This table brings together 7 crystals that contain oxygen and reports their volumes per atom, which we compute with CHGNet 0.3.0 in the chgnet package. The mean atomic mass in the table follows from the formula and not from the calculations.

```
crystal          mean atomic mass (u)  volume per atom (Å³)
HfO2 (I4_1/amd)                    70                14.209
ZnO (P4_2/mnm)                     41                12.916
SiO2 (P2_13)                       20                15.841
Cu2P2O7 (C2/m)                     27                11.509
AlHgO2 (R-3m)                      65                11.802
CrAg2O2 (P-3m1)                    60                13.763
CdO (P4_2/mnm)                     64                17.717
```

In this set, the mean atomic mass does not follow the volume per atom in any recognizable way. At the top of the range in volume per atom stands CdO with 17.717 Å³. At the bottom stands Cu2P2O7 with 11.509 Å³.